Formation energy and density of states near the Fermi level across crystals of space group R-3m that contain ruthenium

Here are formation energy and density of states near the Fermi level for 11 crystals of space group R-3m that contain ruthenium. None of these are measured. They were calculated with PBEsol in VASP 6.6.1. The mean atomic mass does not depend on the method. It follows from the formula.

| crystal | formation energy (eV/atom) | mean atomic mass (u) | DOS within 0.2 eV of the Fermi level (states/eV per atom) |
|---|---|---|---|
| CoNiPt4Ru2 | 0.2923 | 137.51 | 1.46 |
| Ru3W | 0.4170 | 121.76 | 1.45 |
| Ni2PtRu | 0.0450 | 103.38 | 1.33 |
| NiAgRu2 | 0.3616 | 92.18 | 1.32 |
| V2CoRuSi2 | -0.1418 | 53.01 | 0.97 |
| Ir3Ru4 | 0.0047 | 140.13 | 0.92 |
| Cu4Ru | 0.1338 | 71.05 | 0.67 |
| TiTaAl2Ru4 | -0.7323 | 85.88 | 0.56 |
| Sc4ZnGa2Ru | -0.5943 | 60.72 | 0.48 |
| Al4CuRu | -0.2409 | 45.42 | 0.37 |
| Al4CoNiRu2 | -0.6843 | 53.46 | 0.21 |

The formation energy ranges from -0.7323 eV/atom for TiTaAl2Ru4 to 0.4170 eV/atom for Ru3W. Sort the crystals by formation energy. The density of states near the Fermi level then mostly rises along the list. So a higher formation energy tends to go with a higher density of states near the Fermi level. The tendency does not hold for Cu4Ru and V2CoRuSi2. The formation energy is 0.1338 eV/atom for Cu4Ru and -0.1418 eV/atom for V2CoRuSi2. The density of states near the Fermi level is 0.67 states/eV per atom for Cu4Ru and 0.97 states/eV per atom for V2CoRuSi2, so lower for Cu4Ru. 3 crystals here contain aluminium. Their mean formation energy is -0.5525 eV/atom. For the others, it is 0.0648 eV/atom.